## Calculated volume per atom, Debye temperature, entropy at 298 K and Grüneisen parameter for crystals of three elements

Using VASP 6.6.1 with PBEsol, volume per atom, Debye temperature, entropy at 298 K and Grüneisen parameter were calculated for 6 crystals of three elements. The table gives the results.

| crystal | structure | volume per atom (Å³) | elastic Debye temperature (K) | entropy at 298 K (J/(K·mol of atoms)) | Grüneisen parameter at 300 K |
|---|---|---|---|---|---|
| Al3RhRu2 | P-3m1 | 13.13 | 544 | 24.9 | 1.808 |
| Y4AsP3 | Pm-3m | 22.43 | 413 | 29.0 | 1.443 |
| K2HF | P4/mmm | 19.88 | 325 | 29.6 | 1.517 |
| SrCu2O2 | I4_1/amd | 14.36 | 310 | 30.5 | 1.172 |
| CdZnS2 | P-4m2 | 21.87 | 275 | 33.0 | 0.654 |
| AlIn3Sb4 | P-4m2 | 33.21 | 209 | 41.6 | 0.555 |

The Grüneisen parameter mostly runs against the volume per atom here, with some exceptions. Compare Y4AsP3 with SrCu2O2. The volume per atom of Y4AsP3 is 22.43 Å³, that of SrCu2O2 14.36 Å³, and yet the Grüneisen parameter of Y4AsP3 (1.443) is larger than that of SrCu2O2 (1.172). At 33.21 Å³, the volume per atom of AlIn3Sb4 is the largest in the set, while Al3RhRu2 sits at the bottom with 13.13 Å³.